Data on densities of states near the Fermi level for crystals that contain tellurium

The table lists densities of states near the Fermi level for 17 crystals that contain tellurium, calculated with PBE in SIESTA. All structures had been relaxed with PBE+D3(BJ) before these calculations. Mean atomic masses are taken from the formulas, not from the calculations.

```
crystal      structure  mean atomic mass (u)  DOS within 0.2 eV of the Fermi level (states/eV per atom)
HfPt2Te6          C2/m                148.25                                                       0.30
NbPtTe4           P2/m                133.06                                                       0.65
NbWTe4              Cm                131.19                                                       0.51
HfTeSe            P3m1                128.35                                                       0.20
ZrHfNbTe6           Cm                125.36                                                       0.53
Ir2TeSe3          P3m1                124.83                                                       0.71
LaYTe6            Amm2                124.18                                                       0.26
Os2TeSe3          P3m1                124.16                                                       0.73
In2Te3            R-3m                122.49                                                       0.26
PtTeS            P-6m2                118.25                                                       0.56
HfPd2Te4Se2       P3m1                117.74                                                       0.49
ZrTe2        CdI2 type                115.47                                                       0.33
TaTeS            P-6m2                113.54                                                       1.11
Pd2SnTe4Se2       P3m1                111.10                                                       0.46
CrMoGe2Te6          R3                105.88                                                       0.34
TiPd2Te4Se2       P3m1                103.23                                                       0.52
SnTeS            P-6m2                 92.79                                                       0.42
```

No clear relation between mean atomic mass and density of states near the Fermi level is seen in this table. Mean density of states near the Fermi level: 0.70 states/eV per atom for the 3 crystals that contain sulfur, 0.45 states/eV per atom for the rest. Although ZrTe2 and TaTeS are close in mean atomic mass, at 115.47 u and 113.54 u, they differ clearly in density of states near the Fermi level, at 0.33 states/eV per atom and 1.11 states/eV per atom.